The values of distance to the site's neighbours and substitution energy in this table are calculated, not measured. They come from PET-OMAD-S runs in UPET for 14 iodine-doped crystals.

| crystal | crystal structure | defect | mean distance to neighbours (Å) | substitution energy (eV) |
|---|---|---|---|---|
| In2GeTe4 | – | I-doped, sheet, cell of 28 atoms | 3.06 | -0.798 |
| Hg2TeS | R3m | I-doped, cell of 28 atoms | 3.04 | -0.585 |
| Hg4Te3S | I-42m | I-doped, cell of 32 atoms | 3.08 | -0.385 |
| Zn4Cd2Te3S3 | Cm | I-doped, cell of 36 atoms | 2.82 | 0.053 |
| HfSeS | – | I-doped, sheet, cell of 27 atoms | 2.98 | 0.179 |
| PdTe | NiAs type | I-doped, cell of 32 atoms | 2.86 | 0.461 |
| TaNbW2S8 | – | I-doped, sheet, cell of 36 atoms | 2.79 | 0.608 |
| TeS3 | Im-3m | I-doped, cell of 32 atoms | 2.83 | 0.670 |
| Cu3AsS4 | Pmn2_1 | I-doped, cell of 32 atoms | 2.68 | 0.750 |
| Zn2Cd4Se3S3 | P3m1 | I-doped, cell of 36 atoms | 2.96 | 0.831 |
| BaScCuSe3 | Cmcm | I-doped, cell of 36 atoms | 2.81 | 1.207 |
| Li2Mg3As2Se | P4/mmm | I-doped, cell of 32 atoms | 2.88 | 1.246 |
| ZnS | zinc blende | I-doped, cell of 32 atoms | 2.71 | 1.601 |
| TiSe | NiAs type | I-doped, cell of 36 atoms | 2.73 | 2.109 |

I-doped TiSe has the highest substitution energy in the table, at 2.109 eV. I-doped In2GeTe4 has the lowest, at -0.798 eV. Sorting by substitution energy roughly sorts by distance to the site's neighbours in the opposite direction. The match is not exact. I-doped Li2Mg3As2Se has a higher substitution energy than I-doped TaNbW2S8, at 1.246 eV against 0.608 eV. Yet its distance to the site's neighbours is larger, at 2.88 Å against 2.79 Å. Likewise, I-doped Zn2Cd4Se3S3 has a higher substitution energy than I-doped Zn4Cd2Te3S3, at 0.831 eV compared with 0.053 eV. Its distance to the site's neighbours of 2.96 Å is nevertheless larger than the 2.82 Å of I-doped Zn4Cd2Te3S3. Split the table into the 6 crystals that contain tellurium and the rest. The mean substitution energy is -0.097 eV for the first group and 1.066 eV for the second. Only neutral defects are considered. Their energies assume exchange of atoms with the pure elements.